Calculations with PBE+D4 in VASP 6.6.1 supply the volume per atom and minimum direct gap of the 18 crystals that contain gallium shown below.

```json
[
  {"crystal": "GaAl3N4 (P-4m2)", "volume per atom (Å³)": 10.7, "minimum direct gap (eV)": 3.381},
  {"crystal": "AlGa2N3 (P3m1)", "volume per atom (Å³)": 11.1, "minimum direct gap (eV)": 2.338},
  {"crystal": "GaInCu2O4 (P-3m1)", "volume per atom (Å³)": 12.5, "minimum direct gap (eV)": 0.958},
  {"crystal": "GaInN2 (P-4m2)", "volume per atom (Å³)": 13.4, "minimum direct gap (eV)": 0.303},
  {"crystal": "GaP (wurtzite)", "volume per atom (Å³)": 20.0, "minimum direct gap (eV)": 1.404},
  {"crystal": "Ga2AsP (P3m1)", "volume per atom (Å³)": 21.3, "minimum direct gap (eV)": 1.006},
  {"crystal": "GaAs (wurtzite)", "volume per atom (Å³)": 22.7, "minimum direct gap (eV)": 0.476},
  {"crystal": "GaAs (zinc blende)", "volume per atom (Å³)": 22.7, "minimum direct gap (eV)": 0.478},
  {"crystal": "AlGa2As3 (P3m1)", "volume per atom (Å³)": 22.8, "minimum direct gap (eV)": 0.790},
  {"crystal": "AlGa2As3 (Imm2)", "volume per atom (Å³)": 22.8, "minimum direct gap (eV)": 0.961},
  {"crystal": "GaAlAs2 (Pmc2_1)", "volume per atom (Å³)": 22.8, "minimum direct gap (eV)": 1.060},
  {"crystal": "AlGa4SbAs4 (Imm2)", "volume per atom (Å³)": 23.9, "minimum direct gap (eV)": 0.347},
  {"crystal": "Ga3InSe2S2 (P3m1)", "volume per atom (Å³)": 23.9, "minimum direct gap (eV)": 0.939},
  {"crystal": "GaSe (R3m)", "volume per atom (Å³)": 24.0, "minimum direct gap (eV)": 0.769},
  {"crystal": "GaSe (P6_3/mmc)", "volume per atom (Å³)": 24.2, "minimum direct gap (eV)": 0.848},
  {"crystal": "AlGaIn2As4 (Pmm2)", "volume per atom (Å³)": 25.5, "minimum direct gap (eV)": 0.280},
  {"crystal": "AlGaSbAs (P3m1)", "volume per atom (Å³)": 25.6, "minimum direct gap (eV)": 0.290},
  {"crystal": "AlGa2Sb3 (P3m1)", "volume per atom (Å³)": 28.8, "minimum direct gap (eV)": 0.295}
]
```

At the upper end of the range in volume per atom stands AlGa2Sb3, with 28.8 Å³. At the lower end stands GaAl3N4, with 10.7 Å³. As a rule, the volume per atom and the minimum direct gap move in opposite directions in this table, although individual crystals may depart from this. An exception is found in Ga3InSe2S2 and GaInN2. The volume per atom of Ga3InSe2S2 is larger (23.9 Å³ against 13.4 Å³), but its minimum direct gap, at 0.939 eV, is larger than that of GaInN2, at 0.303 eV. Of the crystals listed, 3 contain nitrogen. Their mean volume per atom is 11.7 Å³, compared with 22.9 Å³ for the others.